Calculated mean nearest-neighbour distance, density of states near the Fermi level, density and band gap of crystals of space group Fm-3m

The table below holds the mean nearest-neighbour distance, density of states near the Fermi level, density and band gap of 8 crystals of space group Fm-3m. All values were calculated with LAK in VASP.

| crystal | mean nearest-neighbour distance (Å) | DOS within 0.2 eV of the Fermi level (states/eV per atom) | density (g/cm³) | band gap (eV) |
|---|---|---|---|---|
| Y6Al2O | 2.6204 | 1.0 | 4.43 | 0.0 |
| Ta3Ru | 2.8269 | 0.7 | 15.37 | 0.0 |
| Y6Al2C | 2.6386 | 0.7 | 4.25 | 0.0 |
| Sr2HfFeO6 | 2.0941 | 0.4 | 6.80 | 0.0 |
| TiNbCl6 | 2.4151 | 0.7 | 2.56 | 0.0 |
| La2AlRuO6 | 2.0694 | 0.3 | 6.96 | 0.0 |
| Ba2CoMoO6 | 2.1539 | 0.5 | 6.45 | 0.0 |
| Pt7Sn | 2.8598 | 1.1 | 18.63 | 0.0 |

The density ranges from 2.56 g/cm³ for TiNbCl6 to 18.63 g/cm³ for Pt7Sn. No evident pattern links the mean nearest-neighbour distance to the density among these crystals.